The table listed the Debye temperature and maximum zone-centre phonon frequency without LO shift of 9 crystals of four elements, calculated with PET-OMat-S in UPET.

| crystal | structure | elastic Debye temperature (K) | max. phonon at Γ, no LO shift (cm⁻¹) |
|---|---|---|---|
| Fe3CoNi5Pt3 | Pmm2 | 390.23 | 250 |
| MgZn2Cd3S6 | P3m1 | 267.37 | 369 |
| CaFe2AsP | I4mm | 440.12 | 400 |
| TaMn6Al3As3 | P-6m2 | 480.89 | 434 |
| Ba2TiTaO6 | P4/mmm | 503.44 | 557 |
| Al3GaP2N2 | Pm | 600.18 | 621 |
| Ti2MoSiC2 | P-6m2 | 679.52 | 659 |
| CsYSn2O6 | P4/mmm | 482.10 | 741 |
| La2ZnSiO6 | P4/mmm | 518.15 | 870 |

- La2ZnSiO6 showed the highest maximum zone-centre phonon frequency without LO shift in the table (870 cm⁻¹), while the lowest maximum zone-centre phonon frequency without LO shift, 250 cm⁻¹, was found for Fe3CoNi5Pt3.
- A higher Debye temperature mostly went together with a higher maximum zone-centre phonon frequency without LO shift.
- Compared with CsYSn2O6, Al3GaP2N2 had a higher Debye temperature, 600.18 K against 482.10 K, but a lower maximum zone-centre phonon frequency without LO shift, 621 cm⁻¹ against 741 cm⁻¹, contrary to the tendency.
- Ti2MoSiC2 and La2ZnSiO6 likewise did not follow the tendency: with 679.52 K against 518.15 K, Ti2MoSiC2 had the higher Debye temperature, while its maximum zone-centre phonon frequency without LO shift was lower, at 659 cm⁻¹ against 870 cm⁻¹ for La2ZnSiO6.
- For TaMn6Al3As3 the Debye temperature came to 480.89 K and for CsYSn2O6 to 482.10 K, almost the same, yet the maximum zone-centre phonon frequency without LO shift was 434 cm⁻¹ for TaMn6Al3As3 and 741 cm⁻¹ for CsYSn2O6.